## Minimum direct gap and mean nearest-neighbour distance for crystals that contain aluminium

For a first look at crystals that contain aluminium, the table shows the minimum direct gap and mean nearest-neighbour distance of 10 of them, as calculated with LDA in CP2K. Unlike the other columns, the mean atomic mass is not calculated from the crystal structure but from the formula alone. A word of caution: whether all of these crystals can be made is not something these calculations can show. Some of them are only on paper.

| crystal | structure | minimum direct gap (eV) | mean atomic mass (u) | mean nearest-neighbour distance (Å) |
|---|---|---|---|---|
| Al2Ga3As5 | R3m | 0.84 | 64 | 2.43 |
| AlIn3N4 | R-3m | 0.97 | 53 | 2.22 |
| AlIn3P4 | P-4m2 | 1.04 | 62 | 2.46 |
| Al7SbAs6 | I-4m2 | 1.24 | 54 | 2.46 |
| Al2In2AsP3 | P3m1 | 1.29 | 56 | 2.43 |
| Al3InP4 | Pmm2 | 1.41 | 40 | 2.37 |
| AlInB2N4 | P-4m2 | 1.96 | 27 | 1.72 |
| ScAlCu2O4 | P-3m1 | 2.15 | 33 | 1.87 |
| AlBN2 | C2/m | 3.21 | 16 | 1.52 |
| ScAl3N4 | Cm | 3.98 | 23 | 1.89 |

There is a tendency here: a larger mean nearest-neighbour distance usually goes along with a higher mean atomic mass. Al7SbAs6 and Al2Ga3As5 go against this. With 2.46 Å, Al7SbAs6 has the larger mean nearest-neighbour distance (for Al2Ga3As5 it is 2.43 Å), but the mean atomic mass of Al7SbAs6, 54 u, is lower than that of Al2Ga3As5, 64 u.